Below are change in volume per atom and substitution energy for 12 zinc-doped crystals that contain oxygen. Every value is a calculated result. The calculations used PET-OMat-S+D3(BJ) and were run in UPET.

```
crystal    crystal structure                      defect  change in volume (%)  substitution energy (eV)
TaInO4                  P2/c  Zn-doped, cell of 24 atoms                  −1.6                       2.4
In2O3                   R-3c  Zn-doped, cell of 30 atoms                  −1.0                       2.2
GaInO3                   R32  Zn-doped, cell of 40 atoms                  −0.8                       1.5
Al3InO6                   R3  Zn-doped, cell of 40 atoms                  −0.7                       1.1
ScInSi2O7                 C2  Zn-doped, cell of 44 atoms                  −0.6                       1.8
NaLaO2                  R-3m  Zn-doped, cell of 28 atoms                  −0.3                       2.8
GaAgO2                Pna2_1  Zn-doped, cell of 32 atoms                  −0.2                       2.3
Sc2AlGaO6                 R3  Zn-doped, cell of 40 atoms                   0.7                       2.3
LaGaO3                  R-3c  Zn-doped, cell of 30 atoms                   0.9                       2.5
LiAlO2              P4_12_12  Zn-doped, cell of 32 atoms                   2.5                       3.8
Li7TaO6                   R3  Zn-doped, cell of 28 atoms                   2.8                       3.8
SiO2                P4_2/mnm  Zn-doped, cell of 24 atoms                   4.3                       8.1
```

In this table, a higher substitution energy tends to go with a larger change in volume per atom. The tendency has exceptions. Zn-doped TaInO4 and Zn-doped ScInSi2O7 are an example of an exception. Although the substitution energy of Zn-doped TaInO4 is higher, at 2.4 eV against 1.8 eV, its change in volume per atom is smaller, at −1.6 % against −0.6 %. Another exception is Zn-doped In2O3 compared with Zn-doped Al3InO6. Zn-doped In2O3 has the higher substitution energy, at 2.2 eV against 1.1 eV. Its change in volume per atom is nonetheless smaller, at −1.0 % against −0.7 %.

The workflow treats the defects as neutral. The reference for exchanged atoms is the pure elements.